Listed here are the Debye temperature, elastic constant C12 and mean nearest-neighbour distance of 11 crystals that contain arsenic, each value calculated with MACE-MPA-0 in MACE 0.3.16.

| crystal | elastic Debye temperature (K) | C12 (GPa) | mean nearest-neighbour distance (Å) |
|---|---|---|---|
| Rb2Ca2SbAs (P4mm) | 180.62 | 8.0 | 3.2314 |
| TaAs2 (I4/mmm) | 385.60 | 160.9 | 2.7687 |
| AgAsS2 (R-3m) | 252.17 | 49.8 | 2.6502 |
| In2AsP (P3m1) | 245.54 | 49.7 | 2.6103 |
| PtAs2 (Pa-3) | 329.64 | 81.2 | 2.4708 |
| Nb2BAs (P6_3/mmc) | 505.35 | 103.3 | 2.3862 |
| In6AsP2N3 (P3m1) | 263.48 | 55.4 | 2.3131 |
| Ga3BAs4 (P-43m) | 322.64 | 55.0 | 2.2912 |
| ScAlAsN (P3m1) | 282.02 | 92.0 | 2.0850 |
| PbSbAsO6 (P312) | 370.26 | 99.4 | 1.9760 |
| Cd2As2O7 (Fd-3m) | 544.43 | 122.5 | 1.9629 |

- Crystals with a higher elastic constant C12 mostly have a higher Debye temperature as well.
- I note TaAs2 and Nb2BAs as one departure from the rule. The elastic constant C12 of TaAs2 (160.9 GPa) is higher than that of Nb2BAs (103.3 GPa), and still its Debye temperature, 385.60 K, is lower than 505.35 K.
- In this table the highest Debye temperature belongs to Cd2As2O7, with 544.43 K, and the lowest Debye temperature to Rb2Ca2SbAs, with 180.62 K.